Listed below are the mean nearest-neighbour distances of 9 crystals that contain silicon, as calculated with PET-MAD-S 1.6 in UPET. Unlike the other columns, the mean atomic mass is simply worked out from the formula.

| crystal | mean nearest-neighbour distance (Å) | mean atomic mass (u) |
|---|---|---|
| WMoSi2Ge2 (P4mm) | 2.6132 | 80.2 |
| Zn2SiGeN4 (P2_1) | 1.8402 | 35.9 |
| SiC (P-6m2) | 1.7614 | 20.0 |
| HfSi4C5 (I-4) | 1.9111 | 35.1 |
| CoNiSiGe (Pmc2_1) | 2.2870 | 54.6 |
| PtIrSi2 (Pmc2_1) | 2.4048 | 110.9 |
| SiPbC2 (I-42d) | 2.0000 | 64.8 |
| Si2SnN4 (Pm) | 1.7915 | 33.0 |
| ZrTa7Si8 (Pmmm) | 2.5858 | 98.9 |

Crystals with a larger mean nearest-neighbour distance mostly have a higher mean atomic mass as well. WMoSi2Ge2 and PtIrSi2 go against this tendency. With a mean nearest-neighbour distance of 2.6132 Å, WMoSi2Ge2 is above PtIrSi2 (2.4048 Å), while the mean atomic mass of WMoSi2Ge2, 80.2 u, is lower than that of PtIrSi2, 110.9 u.

A calculation of this kind doesn't tell us whether a crystal can be made. Some of the crystals listed here exist only on paper.